## Net spin moment per atom and volume per atom for crystals of space group P4/mmm

This table gives the net spin moment per atom and volume per atom of 8 crystals of space group P4/mmm. The values come from LDA calculations run in VASP. The column with the mean atomic mass comes from the formula alone.

```
crystal    net moment per atom (μB)  volume per atom (Å³)  mean atomic mass (u)
ZrVGe2                          0.0                  17.4                    72
FePt3                           0.0                  14.0                   160
TiMnZn2O6                       0.3                  10.1                    33
Fe2SnPbO6                       0.5                  10.4                    53
NdB4C2                          0.5                   8.9                    30
MnFeCo6                         0.6                   9.8                    58
MnFe2Ni3                        0.9                  10.2                    57
FeCo2Cu                         1.4                  10.4                    59
```

In most cases, the crystal with the larger volume per atom also has the higher mean atomic mass. Some pairs break this pattern. Against the trend, the mean atomic mass of Fe2SnPbO6 is lower than that of MnFeCo6, at 53 u against 58 u. This holds although the volume per atom of Fe2SnPbO6 is larger, at 10.4 Å³ against 9.8 Å³. Among these crystals, the volume per atom is largest for ZrVGe2 (17.4 Å³). It is smallest for NdB4C2 (8.9 Å³).